The volume per atom and density of 9 crystals of space group P3m1 that contain phosphorus are shown below. They were computed with SevenNet at the SevenNet-l3i5+D3(BJ) level. The mean atomic mass depends only on the formula. The calculations do not affect it.

```
crystal	volume per atom (Å³)	mean atomic mass (u)	density (g/cm³)
SiPbP2	24.71	74.31	5.0
AlIn3P4	24.20	61.92	4.2
Zn2PBr	23.44	60.41	4.3
GaInP2	22.78	61.62	4.5
Zn2PCl	22.53	49.30	3.6
Al4As3P	22.02	45.46	3.4
Al3AsP2	20.96	36.30	2.9
GaAlP2	20.20	39.66	3.3
Al3P2N	16.22	26.15	2.7
```

Most crystals with a higher mean atomic mass also show a larger volume per atom. GaInP2 goes against this tendency when set beside Zn2PBr. Its mean atomic mass is higher (61.62 u against 60.41 u). Its volume per atom is smaller (22.78 Å³ against 23.44 Å³).